**Crystals of space group P6/mmm and their calculated density of states near the Fermi level and degree of spin polarisation near the Fermi level**

In a series of FLEUR calculations with PBE, the density of states near the Fermi level and degree of spin polarisation near the Fermi level were determined for 10 crystals of space group P6/mmm, and the table summarizes the outcome.

```
crystal   DOS within 0.2 eV of the Fermi level (states/eV per atom)  degree of spin polarisation (%)
DyGa2                                                           5.6                             91.8
LaCo5                                                           1.7                             80.5
GdCo5                                                           1.6                             78.2
YCo5                                                            1.6                             78.7
CaNi5                                                           1.2                             50.5
LaFe3Si2                                                        1.1                             62.0
LuNi5                                                           1.0                             29.7
ScFe5                                                           0.9                             13.6
HfCo3P2                                                         0.8                             34.7
ScCo3P2                                                         0.6                             12.3
```

As a rule, though not without exceptions, the crystals with a higher degree of spin polarisation near the Fermi level are also those with a higher density of states near the Fermi level. An exception to the trend appears when LaFe3Si2 is compared with CaNi5. The degree of spin polarisation near the Fermi level of LaFe3Si2, 62.0 %, is higher than that of CaNi5, 50.5 %, and still its density of states near the Fermi level is lower, 1.1 states/eV per atom against 1.2 states/eV per atom. The degree of spin polarisation near the Fermi level of DyGa2, 91.8 %, is the highest in the set, whereas that of ScCo3P2, 12.3 %, is the lowest.